Density, band gap and volume per atom of crystals of space group C2 that contain arsenic

Listed here are the density, band gap and volume per atom of 10 crystals of space group C2 that contain arsenic. All values were obtained from HSE06 calculations run in VASP.

| crystal | density (g/cm³) | band gap (eV) | volume per atom (Å³) |
|---|---|---|---|
| Zn2Si2AsP3 | 3.7 | 1.95 | 19.64 |
| Zn2Si2As3P | 4.4 | 1.84 | 20.91 |
| CuAg5As2S8 | 4.7 | 1.62 | 22.13 |
| Al8Ga2SbAs5P4 | 3.6 | 1.86 | 22.33 |
| Al4GaSb2AsP2 | 3.8 | 1.43 | 24.19 |
| Zn4Ge2SnPbAs8 | 5.7 | 0.62 | 24.22 |
| Zn2GePbAs4 | 6.0 | 0.42 | 24.54 |
| Al8Ga2Sb5AsP4 | 3.9 | 1.41 | 24.78 |
| Cd2Si2Sb3As | 5.2 | 0.95 | 28.52 |
| Mg2Ge2Sb3As | 4.5 | 1.00 | 29.48 |

Band gap and density run roughly against each other: the crystals with a larger band gap mostly have a lower density. A counterexample is given by Zn2Si2As3P and Al4GaSb2AsP2. Although Zn2Si2As3P has the larger band gap (1.84 eV against 1.43 eV), a higher density is obtained for it (4.4 g/cm³ against 3.8 g/cm³). In terms of density, Zn2GePbAs4 comes out on top with 6.0 g/cm³, and Al8Ga2SbAs5P4 at the bottom with 3.6 g/cm³.